**Crystals with the Heusler structure and their elastic constant C44 and lattice parameter a**

This table collects calculated elastic constant C44 and lattice parameter a for 14 crystals with the Heusler structure, obtained with PET-MAD-S 1.6 as implemented in UPET.

```
crystal  C44 (GPa)  a (Å)
Ca2AgSb      20.60  7.543
Sr2AuP       19.75  7.500
LiIn2Ge      10.40  7.039
LiAg2Sn      46.12  6.614
ScAg2Au      65.83  6.610
TiTaNb2      23.03  6.592
LiInAg2      39.57  6.586
Li2AlTl      51.38  6.564
LiIn2Pt      65.12  6.541
LiCdAg2      32.84  6.539
IrWGe2       41.40  6.149
TaAlRu2     109.04  6.149
AlRu2W       97.49  6.104
AlRu2Mo      92.13  6.097
```

For lattice parameter a, the extremes are Ca2AgSb with 7.543 Å and AlRu2Mo with 6.097 Å. On the whole, the elastic constant C44 runs against the lattice parameter a, with a larger lattice parameter a usually accompanied by a lower elastic constant C44. One case against the tendency: ScAg2Au, with a larger lattice parameter a than LiCdAg2 (6.610 Å against 6.539 Å), has an elastic constant C44 of 65.83 GPa, which is higher than the 32.84 GPa of LiCdAg2. A mean lattice parameter a of 6.117 Å holds for the 3 crystals that contain ruthenium, against 6.752 Å for all others. For IrWGe2 and AlRu2W, the lattice parameter a is nearly identical (6.149 Å, 6.104 Å), while the elastic constant C44 is 41.40 GPa and 97.49 GPa respectively.